The table below gives the volume per atom and density of 11 crystals of space group Pmmm, calculated with PET-OMat-S in UPET. Unlike the other values, the mean atomic mass is fixed by the formula and was not calculated.

```
crystal,volume per atom (Å³),mean atomic mass (u),density (g/cm³)
Sc3GaN4,11.17,32.58,4.845
Cr3SiO8,9.49,26.01,4.548
TaWMo2Si8,13.89,65.11,7.784
ErTiC4,9.44,43.86,7.717
ZrTi2NbSi4,15.95,49.03,5.103
ZrTi2VSi4,15.19,43.78,4.786
HfVSi2,15.36,71.40,7.718
Ge2Sn2TeS3,24.50,75.81,5.138
TaNbV2Si4,14.50,61.01,6.989
ZnInCuSb2,23.62,97.45,6.852
ZrTi2TaSi4,15.97,60.03,6.243
```

Crystals with a larger volume per atom tend to have a higher mean atomic mass as well. Compare ZrTi2NbSi4 with TaWMo2Si8: the volume per atom is 15.95 Å³ for ZrTi2NbSi4 and 13.89 Å³ for TaWMo2Si8, so larger for ZrTi2NbSi4, whereas the mean atomic mass of ZrTi2NbSi4, 49.03 u, is lower than that of TaWMo2Si8, 65.11 u. The values of volume per atom span the interval between ErTiC4, with 9.44 Å³, and Ge2Sn2TeS3, with 24.50 Å³. The volume per atom grows with every step down the group, as the series ZrTi2VSi4 15.19 Å³, ZrTi2NbSi4 15.95 Å³, ZrTi2TaSi4 15.97 Å³ shows.